The table lists the density and volume per atom of 16 crystals of space group P4/mmm, calculated with SevenNet-l3i5 in SevenNet. Mean atomic masses need no calculation of the kind above. They are read off the chemical formula. Whether all of these crystals can be made is not shown by such calculations. Some exist only on paper.

| crystal | density (g/cm³) | volume per atom (Å³) | mean atomic mass (u) |
|---|---|---|---|
| Y2Sc5GaN8 | 4.954 | 12.243 | 37 |
| TiNbN2 | 6.756 | 10.372 | 42 |
| CaTi2PbO6 | 6.017 | 12.115 | 44 |
| LaYGa2O6 | 6.607 | 11.642 | 46 |
| Ba2YCu3O8 | 6.323 | 12.797 | 49 |
| K2BiSbO6 | 5.814 | 14.421 | 50 |
| LiGa2Pd | 7.116 | 14.749 | 63 |
| HfCrN2 | 10.138 | 10.585 | 65 |
| FeCo6Pt | 10.841 | 11.574 | 76 |
| ZnPbS2 | 6.256 | 22.344 | 84 |
| CdHgO2 | 9.973 | 14.361 | 86 |
| In2CoNi | 9.244 | 15.594 | 87 |
| Mg2AgAu | 8.027 | 18.279 | 88 |
| CoRu2Sn | 10.645 | 14.810 | 95 |
| GaAuTe2 | 8.601 | 25.188 | 130 |
| HgPt5P | 17.495 | 16.366 | 172 |

There is a tendency for the volume per atom to be larger when the mean atomic mass is higher. HfCrN2 and Y2Sc5GaN8 run counter to this tendency. The mean atomic mass of HfCrN2 (65 u) exceeds that of Y2Sc5GaN8 (37 u), whereas the volume per atom of HfCrN2 (10.585 Å³) is smaller than that of Y2Sc5GaN8 (12.243 Å³). GaAuTe2 has the largest volume per atom in the table, 25.188 Å³, and TiNbN2 has the smallest volume per atom, 10.372 Å³. Averaged over the 3 crystals that contain nitrogen, the volume per atom is 11.067 Å³. For the rest it is 15.711 Å³.